Comparison of Young's modulus and bulk modulus across crystals that contain antimony

Calculations with SevenNet-l3i5 in SevenNet were carried out for 11 crystals that contain antimony, and the resulting Young's modulus and bulk modulus are tabulated below. Unlike the other columns, the mean atomic mass is obtained from the formula alone and was not calculated.

| crystal | structure | mean atomic mass (u) | Young's modulus (GPa) | bulk modulus (GPa) |
|---|---|---|---|---|
| Bi3Sb5 | Cm | 154.47 | 34.7 | 38.7 |
| BaCd2BiSb | P3m1 | 138.58 | 19.8 | 28.2 |
| LaWSb3 | Pbcm | 137.61 | 68.2 | 67.3 |
| Bi2SbAs3 | Cm | 127.41 | 26.0 | 26.2 |
| In5BiSb4 | R3m | 127.01 | 31.2 | 38.6 |
| ScPtSb | half-Heusler | 120.60 | 95.4 | 98.6 |
| MnCoSb4 | P2/m | 100.15 | 66.6 | 57.7 |
| Al3Ga2InSb6 | Cm | 88.81 | 43.9 | 37.6 |
| Ga5SbAsPN2 | Cm | 60.43 | 57.7 | 64.1 |
| TaSbO5 | C2/m | 54.67 | 200.3 | 185.9 |
| K2TaSbO6 | P4/mmm | 47.69 | 274.6 | 161.3 |

A tendency can be seen in the table: where the Young's modulus is higher, the bulk modulus is usually higher too. An exception to this is found in Bi2SbAs3 and BaCd2BiSb. The Young's modulus of Bi2SbAs3 is higher (26.0 GPa against 19.8 GPa), yet its bulk modulus is lower, at 26.2 GPa compared with 28.2 GPa. At one end of the range lies TaSbO5, whose bulk modulus of 185.9 GPa is the highest in the table. At the other end lies Bi2SbAs3, with 26.2 GPa.